Each of the 17 point defects in crystals that contain oxygen in the table was calculated with DD-RSH-CAM in the unnamed code, and the columns give the resulting maximum gap near the Fermi level and maximum atomic spin moment. Before these calculations, all structures had been relaxed with HSE06.

```
crystal   crystal structure                                     defect  max. gap near the Fermi level (eV)  max. spin moment of an atom (μB)
NbInO4                 P2/c                  P-doped, cell of 24 atoms                                2.83                              0.50
ZrO2                 P2_1/c                 Au-doped, cell of 24 atoms                                3.41                              0.49
In2Ge2O7               C2/m                  B-doped, cell of 33 atoms                                4.30                              0.45
LaVO4                P2_1/c                  P-doped, cell of 24 atoms                                3.45                              0.76
Nb2O5                  C2/c                 Sc-doped, cell of 28 atoms                                3.42                              0.87
Ba2SnO4              I4/mmm                 Nb-doped, cell of 35 atoms                                3.34                              0.56
Li7TaO6                  R3                 Zn-doped, cell of 28 atoms                                4.26                              0.11
Mg2V2O7                C2/m  O vacancy (2-fold site), cell of 32 atoms                                5.60                              0.81
TiO2               I4_1/amd                 Bi-doped, cell of 30 atoms                                2.15                              0.17
LaCO                   C2/m                  P-doped, cell of 24 atoms                                1.95                              0.24
SnO2                   Pbcn                                   12.5% Mn                                4.79                              3.08
PbTiO3               P2_1/m                 Bi-doped, cell of 30 atoms                                2.45                              0.18
In2O3                  R-3c                                     25% Cu                                4.43                              1.39
ZrSiO4             I4_1/amd                 As-doped, cell of 48 atoms                                3.21                              0.34
In2Si2O7               C2/m                  B-doped, cell of 44 atoms                                5.54                              0.75
Ba2In2O5               Ima2                  P-doped, cell of 36 atoms                                2.40                              0.50
MnNiHO3              Cmc2_1                 Al-doped, cell of 24 atoms                                4.79                              3.60
```

The largest maximum atomic spin moment in the table belongs to Al-doped MnNiHO3 (3.60 μB), the smallest to Zn-doped Li7TaO6 (0.11 μB). Crystals with a larger maximum atomic spin moment mostly have a larger maximum gap near the Fermi level as well, though not without exception. P-doped Ba2In2O5 has a larger maximum atomic spin moment than Zn-doped Li7TaO6 (0.50 μB against 0.11 μB), yet its maximum gap near the Fermi level is smaller: 2.40 eV against 4.26 eV. Another counterexample is found in Nb-doped Ba2SnO4 and B-doped In2Ge2O7. With 0.56 μB, Nb-doped Ba2SnO4 has a larger maximum atomic spin moment than B-doped In2Ge2O7 with 0.45 μB, while its maximum gap near the Fermi level (3.34 eV) is smaller than that of B-doped In2Ge2O7 (4.30 eV). Almost the same maximum atomic spin moment (0.76 μB for P-doped LaVO4, 0.75 μB for B-doped In2Si2O7) goes with a clearly different maximum gap near the Fermi level (3.45 eV against 5.54 eV).